## Calculated Poisson's ratio, formation energy and bulk modulus of crystals of space group Pm that contain nitrogen

Please find below the Poisson's ratio, formation energy and bulk modulus of 9 crystals of space group Pm that contain nitrogen, which I calculated with MACE-MPA-0 in MACE 0.3.16. The mean atomic mass follows from the formula alone and was not calculated.

\begin{tabular}{lrrrr}
\hline
crystal & Poisson's ratio & formation energy (eV/atom) & mean atomic mass (u) & bulk modulus (GPa) \\
\hline
AlIn2P2N & 0.33 & -0.232 & 55 & 79.2 \\
Si4GePbN8 & 0.29 & -0.518 & 36 & 141.5 \\
TiTa2CN2 & 0.34 & -0.839 & 75 & 244.3 \\
Ta3Nb3C4N2 & 0.37 & -0.427 & 75 & 268.1 \\
Ta3Nb3C5N & 0.36 & -0.276 & 75 & 258.2 \\
GaB2AsN4 & 0.33 & -0.115 & 28 & 181.0 \\
GaInB2N4 & 0.33 & -0.383 & 33 & 138.3 \\
AlGa2BP3N & 0.28 & -0.335 & 36 & 74.8 \\
TiMoCN & 0.29 & -0.780 & 42 & 240.5 \\
\hline
\end{tabular}

The bulk modulus and the Poisson's ratio tend to rise together: crystals with a higher bulk modulus mostly show a higher Poisson's ratio. An exception can be seen in TiMoCN, whose bulk modulus (240.5 GPa) is higher than that of AlIn2P2N (79.2 GPa), while its Poisson's ratio (0.29) is lower than that of AlIn2P2N (0.33).